Below are 13 crystals of space group Pm-3m with their density of states near the Fermi level, volume per atom and density, each calculated with TPSS using VASP.

```
crystal  DOS within 0.2 eV of the Fermi level (states/eV per atom)  volume per atom (Å³)  density (g/cm³)
Hf4CN3                                                       0.257                 11.80           13.504
Hf3TaC4                                                      0.177                 12.09           13.124
HfIn3N4                                                      0.267                 12.92            9.300
InNi3N                                                       0.390                 11.41            8.873
In4CN3                                                       0.345                 13.13            8.114
Zr4CN3                                                       0.294                 12.33            7.053
La3InN                                                       0.522                 26.76            6.770
Ti4CN3                                                       0.360                  9.69            5.257
Ti3AlC                                                       0.579                 14.47            4.192
Ti3AlB                                                       0.591                 15.36            3.923
YB6                                                          0.121                  9.78            3.730
Ca3GaO                                                       0.707                 22.10            3.095
S                                                            0.469                 17.39            3.061
```

Ca3GaO has the highest density of states near the Fermi level in the table (0.707 states/eV per atom), and YB6 has the lowest (0.121 states/eV per atom). Density of states near the Fermi level and volume per atom mostly rise together here. One exception: InNi3N has a higher density of states near the Fermi level than HfIn3N4 (0.390 states/eV per atom against 0.267 states/eV per atom), while its volume per atom is smaller (11.41 Å³ against 12.92 Å³). Moving one element down its group gives Ti4CN3 0.360 states/eV per atom, Zr4CN3 0.294 states/eV per atom, Hf4CN3 0.257 states/eV per atom. The density of states near the Fermi level falls throughout.